Calculated formation energies for crystals of two elements

The workflow computed formation energies for 7 crystals of two elements. It used r2SCAN+rVV10 as the method and the unnamed code as the program. The results are collected in the following table. The mean atomic mass is fixed by the composition. The calculations play no part in it.

```
crystal           formation energy (eV/atom)  mean atomic mass (u)
MoPt2 (Immm)                           −0.39                   162
Rh2Ge (Pnma)                           −0.48                    93
AuAl2 (fluorite)                       −0.46                    84
GaAs (rock salt)                       −0.05                    72
RhAl (CsCl type)                       −1.15                    65
V2O5 (P2_1/m)                          −2.49                    26
V2O5 (C2/m)                            −2.33                    26
```

In this table, a higher formation energy tends to go with a higher mean atomic mass. The tendency has exceptions. GaAs and Rh2Ge are an example of an exception. Although the formation energy of GaAs is higher, at −0.05 eV/atom against −0.48 eV/atom, its mean atomic mass is lower, at 72 u against 93 u. The formation energy is highest for GaAs (−0.05 eV/atom) and lowest for V2O5 (P2_1/m) (−2.49 eV/atom).